For 17 point defects in crystals that contain sulfur, the distance to the site's neighbours, density of states near the Fermi level and change in volume per atom were calculated with PBE+D3(BJ) using GPAW 26.7.0 and are given below.

\begin{tabular}{lrrrrr}
\hline
crystal & crystal structure & defect & mean distance to neighbours (Å) & DOS within 0.4 eV of the Fermi level (states/eV per atom) & change in volume (\%) \\
\hline
ZrGeSeS3 & P3m1 & 16.7\% P & 2.618 & 0.28 & -2.31 \\
Nb4Se5S3 & P3m1 & As-doped, cell of 36 atoms & 2.610 & 0.72 & -0.94 \\
ReWSeS3 & P3m1 & 16.7\% P & 2.434 & 0.25 & -0.50 \\
TaWSe3S & P3m1 & As-doped, cell of 24 atoms & 2.639 & 0.41 & -0.47 \\
VMoSe2S2 & P3m1 & Sb-doped, cell of 24 atoms & 2.781 & 0.47 & -0.05 \\
TaWSe2S2 & P3m1 & 12.5\% P & 2.442 & 0.36 & 0.04 \\
TaNbSeS3 & P3m1 & Al-doped, cell of 24 atoms & 2.471 & 0.56 & 0.25 \\
ReMo3S8 & Pmm2 & 12.5\% Cl & 2.534 & 0.44 & 0.84 \\
VMoTe2S2 & P-6m2 & 12.5\% Cl & 2.525 & 0.64 & 1.09 \\
Pt2TeSeS2 & Pm & Br-doped, cell of 24 atoms & 2.614 & 0.31 & 1.13 \\
SnTeS & P3m1 & 8.33\% Ga & 2.860 & 0.34 & 1.34 \\
VWS4 & P-6m2 & Br-doped, cell of 24 atoms & 2.543 & 0.31 & 1.44 \\
NbWSe2S2 & P-6m2 & 12.5\% Sb & 2.897 & 0.41 & 1.91 \\
PtSeS & P2/m & 25\% Sb & 2.654 & 0.25 & 2.54 \\
VW3Se4S4 & P-6m2 & 25\% I & 2.827 & 0.31 & 3.24 \\
TaWS4 & P-6m2 & Sb-doped, cell of 24 atoms & 2.569 & 0.44 & 4.05 \\
PtTeS & P3m1 & 25\% Sb & 2.663 & 0.30 & 5.75 \\
\hline
\end{tabular}

Crystals that contain niobium, 3 in this table, reach a mean density of states near the Fermi level of 0.56 states/eV per atom. The remaining crystals have a mean of 0.36 states/eV per atom. In this table, the change in volume per atom and the density of states near the Fermi level show no clear relation.